**Calculated maximum shift of a host atom and defect formation energy of silver vacancies**

Calculations with PBEsol in the unnamed code give the maximum shift of a host atom and defect formation energy of the 8 silver vacancies listed here.

```
crystal    crystal structure                                                               defect  max. shift of a host atom (Å)  defect formation energy (eV)
Ag                       fcc                                         Ag vacancy, cell of 26 atoms                            0.0                          1.08
In2Ag3Au3               Pmm2                           Ag vacancy (site 1 of 3), cell of 31 atoms                            0.1                          0.49
AgInTe2                P-4m2                                         Ag vacancy, cell of 31 atoms                            0.3                          0.48
In4CuAg                 I422                                         Ag vacancy, cell of 23 atoms                            0.1                          0.39
SrAg2                   Imma                                         Ag vacancy, cell of 23 atoms                            0.1                          0.38
CuAgBr2                P-4m2                                         Ag vacancy, cell of 31 atoms                            0.2                         -0.37
SrNiAgAs2              I-4m2  Ag vacancy, +2% biaxial strain in the (001) plane, cell of 24 atoms                            0.3                         -0.52
CeYAg2Se4               C2/m                                         Ag vacancy, cell of 31 atoms                            0.7                         -0.85
```

The defect formation energy ranges from -0.85 eV for the Ag vacancy in CeYAg2Se4 to 1.08 eV for the Ag vacancy in Ag. There is a tendency for the maximum shift of a host atom to be smaller where the defect formation energy is higher. The Ag vacancy in AgInTe2 and the Ag vacancy in SrAg2 go against this tendency. The defect formation energy of the Ag vacancy in AgInTe2 is higher (0.48 eV against 0.38 eV), while its maximum shift of a host atom is larger: 0.3 Å against 0.1 Å.